## Crystals with the spinel structure: minimum direct gaps

Here are 7 crystals with the spinel structure with their minimum direct gaps. The values were calculated with WC, using SIESTA 5.4.2. Before these calculations, the structures were relaxed with PBEsol, which is a different method from the one used for the values here. Only the mean atomic mass is not a calculated value here. It is taken from the formula of each crystal.

| crystal | mean atomic mass (u) | minimum direct gap (eV) |
|---|---|---|
| In2CdSe4 | 94.0 | 0.33 |
| Y2CdSe4 | 86.6 | 0.54 |
| Ga2CdO4 | 45.1 | 1.78 |
| ZnGa2O4 | 38.4 | 2.74 |
| MgGa2O4 | 32.5 | 3.24 |
| MgAl2O4 | 20.3 | 5.24 |
| Mg2SiO4 | 20.1 | 4.85 |

Of the crystals in the table, MgAl2O4 has the largest minimum direct gap (5.24 eV) and In2CdSe4 the smallest minimum direct gap (0.33 eV). On the whole, the mean atomic mass goes down as the minimum direct gap goes up: where the minimum direct gap is larger, the mean atomic mass is mostly lower. An example that does not fit is MgAl2O4, whose minimum direct gap of 5.24 eV is larger than the 4.85 eV of Mg2SiO4, while its mean atomic mass, at 20.3 u, is higher than the 20.1 u of Mg2SiO4. The 3 crystals that contain cadmium have a mean minimum direct gap of 0.88 eV, the others one of 4.02 eV.